Below are 17 crystals of four elements. The mean nearest-neighbour distance and density of states near the Fermi level shown for them are LDA results from VASP. One column is different. The mean atomic mass comes from the formula, not from the calculations.

| crystal | structure | mean nearest-neighbour distance (Å) | mean atomic mass (u) | DOS within 0.2 eV of the Fermi level (states/eV per atom) |
|---|---|---|---|---|
| NiPdSiGe | Pmc2_1 | 2.335 | 66.46 | 0.246 |
| FeCoNi2B4 | Pm | 1.935 | 34.43 | 0.397 |
| La2ZnGaAg4 | R-3m | 2.766 | 105.55 | 0.528 |
| Cs2CoAsI | Ima2 | 2.789 | 105.32 | 0.736 |
| TiTa2NbC4 | Cmmm | 2.183 | 68.84 | 0.325 |
| SrCuAgSi | R3m | 2.628 | 71.78 | 0.337 |
| Mn2CrAlN | P4/mmm | 2.001 | 40.57 | 1.004 |
| HfTi2CN2 | I4/mmm | 2.095 | 52.37 | 0.357 |
| TaNbNiMo3 | Cmm2 | 2.586 | 103.40 | 0.743 |
| TaWMoP3 | P3m1 | 2.448 | 92.28 | 0.443 |
| ZrHfTaN3 | P3m1 | 2.207 | 82.11 | 0.333 |
| Sr2TaSnO6 | P4/mmm | 2.169 | 57.09 | 0.390 |
| ZnAg2SnO4 | P-3m1 | 2.047 | 57.98 | 0.543 |
| HfTiPd2O6 | R3 | 1.995 | 53.52 | 0.509 |
| AlInSbP | R3m | 2.538 | 73.63 | 0.077 |
| Ga3InAsN3 | P3m1 | 2.019 | 55.12 | 0.118 |
| Ta3Co3Si2Ge | P-6 | 2.412 | 94.27 | 0.770 |

In the table, Cs2CoAsI has the largest mean nearest-neighbour distance. That value is 2.789 Å. At the other end sits FeCoNi2B4, with 1.935 Å. Now compare the mean nearest-neighbour distance with the mean atomic mass. Crystals whose mean nearest-neighbour distance is larger mostly have a higher mean atomic mass too. This is a tendency, not a strict rule. Not every pair follows this. For SrCuAgSi, the mean nearest-neighbour distance is 2.628 Å, above the 2.412 Å of Ta3Co3Si2Ge. But the mean atomic mass of SrCuAgSi is 71.78 u, which is lower than the 94.27 u of Ta3Co3Si2Ge. We should keep in mind that not all of these crystals may be makeable. Calculations of this kind cannot show that. Some exist only on paper.